## Results for crystals of space group P-4m2: density, volume per atom, minimum optical phonon frequency and maximum zone-centre phonon frequency without LO shift

We report the density, volume per atom, minimum optical phonon frequency and maximum zone-centre phonon frequency without LO shift of 12 crystals of space group P-4m2. All values were computed with MACE-MPA-0 in MACE.

\begin{tabular}{lrrrr}
\hline
crystal & density (g/cm³) & volume per atom (Å³) & min. optical phonon at Γ (cm⁻¹) & max. phonon at Γ, no LO shift (cm⁻¹) \\
\hline
Fe3Co2Pt7 & 16.02 & 14.26 & 69.10 & 204 \\
Co4Ni3Cu & 8.89 & 11.10 & 144.42 & 256 \\
Fe3Cu3Sb2 & 8.78 & 14.23 & 73.59 & 190 \\
TlCuSe2 & 6.63 & 26.65 & 35.76 & 164 \\
GeSn2C & 6.01 & 22.25 & 91.95 & 428 \\
ZrSnC2 & 5.98 & 16.25 & 94.15 & 523 \\
Hf3SnS8 & 5.96 & 21.16 & -33.17 & 320 \\
Zr3GeO8 & 5.71 & 11.49 & -136.42 & 647 \\
MgZn2PbTe4 & 5.14 & 35.25 & 17.37 & 251 \\
MgZn3O4 & 4.77 & 12.37 & 103.32 & 568 \\
GeSiC2 & 4.53 & 11.43 & 255.60 & 733 \\
RbCaScN2 & 2.76 & 23.93 & -58.26 & 499 \\
\hline
\end{tabular}

The density spans from 2.76 g/cm³ for RbCaScN2 to 16.02 g/cm³ for Fe3Co2Pt7. We observe an inverse trend between the maximum zone-centre phonon frequency without LO shift and the density. Exceptions may occur. GeSn2C and MgZn2PbTe4 form an exception. GeSn2C leads in maximum zone-centre phonon frequency without LO shift, with 428 cm⁻¹ against 251 cm⁻¹. Its density is higher nonetheless, with 6.01 g/cm³ against 5.14 g/cm³. A negative phonon frequency in this table corresponds to an imaginary mode. This result implies that the crystal is not stable in the given structure.